**Computed band gap, volume per atom and density of selected crystals of space group P6_3**

This table holds calculated band gap, volume per atom and density for 15 crystals of space group P6_3. The calculations used PBEsol as implemented in VASP 6.6.1. The column of mean atomic mass comes from the chemical formula alone.

| crystal | mean atomic mass (u) | band gap (eV) | volume per atom (Å³) | density (g/cm³) |
|---|---|---|---|---|
| LiS3I | 46.0 | 1.7 | 33.33 | 2.3 |
| TiGeO4 | 30.7 | 4.3 | 21.46 | 2.4 |
| LiSe3I | 74.2 | 1.3 | 38.90 | 3.2 |
| KGaGeO4 | 35.1 | 3.2 | 15.82 | 3.7 |
| Y3AlCdS7 | 52.5 | 2.1 | 20.43 | 4.3 |
| SbBr3 | 90.4 | 2.0 | 33.82 | 4.4 |
| Y3GaCdS7 | 56.1 | 2.1 | 20.46 | 4.6 |
| LaH3O3 | 27.1 | 4.0 | 9.72 | 4.6 |
| Ge3As4 | 73.9 | 0.0 | 26.26 | 4.7 |
| AlI3O9 | 42.4 | 3.1 | 13.62 | 5.2 |
| InI3O9 | 49.2 | 3.1 | 15.54 | 5.3 |
| SbI3 | 125.6 | 1.0 | 39.54 | 5.3 |
| GaI3O9 | 45.7 | 3.1 | 14.14 | 5.4 |
| CuIO3 | 47.7 | 1.2 | 14.14 | 5.6 |
| AgIO3 | 56.6 | 2.0 | 16.12 | 5.8 |

A larger band gap mostly goes with a lower mean atomic mass in this table. Compare SbBr3 and CuIO3: band gap 2.0 eV against 1.2 eV, mean atomic mass 90.4 u against 47.7 u. Despite the larger band gap, SbBr3 has the higher mean atomic mass. Of the listed crystals, 8 contain oxygen. Their mean band gap is 3.0 eV, against 1.5 eV for the remainder. For TiGeO4 the band gap is 4.3 eV, the largest band gap listed. For Ge3As4 it is 0.0 eV, the smallest band gap listed.